The table lists the density, formation energy, band gap and volume per atom of 7 crystals of two elements, calculated with HSE06 in VASP.

```
crystal    structure  density (g/cm³)  formation energy (eV/atom)  band gap (eV)  volume per atom (Å³)
GeS2        P4_12_12              3.1                     -0.3054            3.0                  24.3
SiN             Pnnm              2.8                     -0.9569            2.7                  12.4
CdTe          P6_422              6.4                     -0.4712            0.9                  31.4
ZrS      zinc blende              4.4                     -1.0229            0.0                  23.3
ZrS        rock salt              5.9                     -1.4891            0.0                  17.4
TaSn     zinc blende              8.0                      1.6731            0.0                  30.9
AuSn       CsCl type             12.0                      0.0454            0.0                  21.8
```

The band gap and the density tend to move in opposite directions: a larger band gap usually comes with a lower density. The tendency does not hold for CdTe and ZrS (zinc blende). Although CdTe has a larger band gap (0.9 eV against 0.0 eV), its density of 6.4 g/cm³ is higher than the 4.4 g/cm³ of ZrS (zinc blende). For the 3 entries that contain sulfur, the mean density comes to 4.5 g/cm³. The other entries average 7.3 g/cm³.